I calculated the mean nearest-neighbour distance and lattice parameter c of 7 crystals of space group P-6m2 that contain bromine with LDA in VASP, and the table below lists the results.

| crystal | mean nearest-neighbour distance (Å) | c (Å) |
|---|---|---|
| TaCu2BrN2 | 2.1088 | 9.1852 |
| Cu2PBrN2 | 2.1155 | 10.0378 |
| Co2IBr3 | 2.3748 | 9.9485 |
| NbPBr | 2.5714 | 12.5488 |
| VInP2Br2 | 2.5731 | 11.5874 |
| VBiP2Br2 | 2.6454 | 12.3523 |
| Sr2IBr3 | 2.9364 | 11.9082 |

- On the whole the lattice parameter c goes up with the mean nearest-neighbour distance, with some exceptions.
- I note Sr2IBr3 as an exception. Against NbPBr, it has the larger mean nearest-neighbour distance (2.9364 Å against 2.5714 Å), while its lattice parameter c is smaller (11.9082 Å against 12.5488 Å).
- Averaged over the 4 crystals that contain phosphorus, the lattice parameter c is 11.6316 Å. For the rest it is 10.3473 Å.
- Of all rows, NbPBr shows the largest lattice parameter c, at 12.5488 Å. The smallest lattice parameter c belongs to TaCu2BrN2, at 9.1852 Å.